This table covers 12 crystals that contain oxygen. It shows band gap, transverse speed of sound, elastic constant C44 and elastic constant C11. Each value is an LDA result from SIESTA 5.4.2. Usually, LDA gives band gaps that are smaller than the measured ones.

| crystal | band gap (eV) | transverse speed of sound (km/s) | C44 (GPa) | C11 (GPa) |
|---|---|---|---|---|
| TaAgO3 (cubic perovskite) | 1.7 | 3.29 | 64.1 | 503.7 |
| CaNbO3 (cubic perovskite) | 0.0 | 3.80 | 36.3 | 425.3 |
| Mg3CuO4 (Pm-3m) | 0.0 | 5.18 | 126.1 | 341.3 |
| Mg3ZnO4 (Pm-3m) | 2.5 | 5.15 | 134.0 | 329.6 |
| CO2 (I-42d) | 7.5 | 6.29 | 181.5 | 327.8 |
| YAsO4 (I4_1/amd) | 3.6 | 3.39 | 60.7 | 271.7 |
| GaCuO2 (P6_3/mmc) | 1.2 | 2.92 | 20.5 | 248.2 |
| PbO (rock salt) | 0.0 | 2.03 | 32.8 | 204.2 |
| BaSrW2O8 (I-4) | 4.3 | 2.13 | 32.0 | 122.7 |
| LiAu3O2 (R-3m) | 1.0 | 0.74 | 7.2 | 122.7 |
| Rb3TaO8 (I-42m) | 3.2 | 1.98 | 12.6 | 104.1 |
| SiSn6O8 (F-43m) | 1.1 | 1.96 | 29.5 | 66.5 |

Transverse speed of sound and elastic constant C44 tend to move together. Where the transverse speed of sound is higher, the elastic constant C44 is mostly higher. Take CaNbO3 and TaAgO3. CaNbO3 has the higher transverse speed of sound, 3.80 km/s against 3.29 km/s. But its elastic constant C44 is lower, 36.3 GPa against 64.1 GPa. The same happens with GaCuO2 and PbO. Here GaCuO2 has a higher transverse speed of sound (2.92 km/s, compared with 2.03 km/s for PbO). Its elastic constant C44, however, is lower. The values are 20.5 GPa for GaCuO2 and 32.8 GPa for PbO. At the top of the range is CO2, with the highest transverse speed of sound: 6.29 km/s. At the bottom is LiAu3O2, with 0.74 km/s.